# Results for crystals that contain nickel: mean nearest-neighbour distance, Drude plasma energy and product of resistivity and mean free path

Below are 11 crystals that contain nickel. For each, the mean nearest-neighbour distance, Drude plasma energy and product of resistivity and mean free path were calculated. The calculations used PBEsol in the unnamed plane-wave code.

```
crystal              mean nearest-neighbour distance (Å)  Drude plasma energy (eV)  resistivity × mean free path (×10⁻¹⁶ Ω m²)
NiPdGe (P4/nmm)                                   2.3846                       3.3                                       27.66
LaNi2 (cubic Laves)                               2.7045                       3.7                                       15.22
BaZn2Ni (R3m)                                     2.6135                       4.7                                       12.36
Al3CoNiPt (P4mm)                                  2.4964                       5.1                                       12.12
Ni4Mo (I4/m)                                      2.5008                       3.2                                       10.41
Ni3Sn2Sb (P6/mmm)                                 2.6081                       5.1                                       10.28
CaNi2Ge2 (I4/mmm)                                 2.4926                       5.3                                        9.53
NiCu3 (Pmmm)                                      2.4835                       6.0                                        8.21
NiCu3 (I4/mmm)                                    2.4883                       6.2                                        8.08
NbNiWMo (F-43m)                                   2.6801                       4.9                                        7.41
NiCu2Pt (P4/mmm)                                  2.5655                       6.0                                        6.56
```

The Drude plasma energy is highest for NiCu3 (I4/mmm) and lowest for Ni4Mo. The values are 6.2 eV and 3.2 eV. The Drude plasma energy tends to fall as the product of resistivity and mean free path rises. It is mostly lower where the product of resistivity and mean free path is larger. CaNi2Ge2 is an exception. Its product of resistivity and mean free path is larger than that of NbNiWMo, 9.53 ×10⁻¹⁶ Ω m² against 7.41 ×10⁻¹⁶ Ω m². Yet its Drude plasma energy is higher, 5.3 eV against 4.9 eV.